## Exercise: comparing density and volume per atom across crystals of space group Cmmm

For this exercise, 16 crystals of space group Cmmm were calculated with CHGNet 0.3.0 in the chgnet package, and the table gives their density and volume per atom. Keep in mind that the mean atomic mass needs no calculation of this kind, since the formula alone fixes it.

```
crystal	density (g/cm³)	volume per atom (Å³)	mean atomic mass (u)
AgIr	15.333	16.25	150
AlW	11.142	15.71	105
TiTa	10.771	17.64	114
Fe2Ni5Pt	10.743	11.60	75
ZrHf3O8	9.488	11.01	63
NbMo	9.207	17.03	94
WBrN	8.794	17.48	93
HfTi2WO8	6.969	11.64	49
ZrCr3N4	6.500	9.68	38
CuGe3Te4	6.468	25.41	99
NbInO4	5.852	12.85	45
VSbO4	5.657	11.58	39
Y3AlN4	5.394	13.46	44
VGaO4	4.979	10.26	31
VCoO4	4.952	9.72	29
NbAlO4	4.773	10.66	31
```

On the whole, a higher mean atomic mass goes with a higher density in this table. A case that runs against it is CuGe3Te4, whose mean atomic mass of 99 u exceeds the 63 u of ZrHf3O8, while its density of 6.468 g/cm³ is lower than the value for ZrHf3O8, 9.488 g/cm³. For CuGe3Te4, the heavier atoms would by themselves raise the density. Each atom, however, occupies more room than in ZrHf3O8 (25.41 Å³ against 11.01 Å³), and this is why CuGe3Te4 ends up the less dense of the two. Looking down the density column, the largest value belongs to AgIr (15.333 g/cm³) and the smallest to NbAlO4 (4.773 g/cm³). Of the crystals in the table, 3 contain vanadium. Their mean density is 5.196 g/cm³, compared with 8.572 g/cm³ for all the others.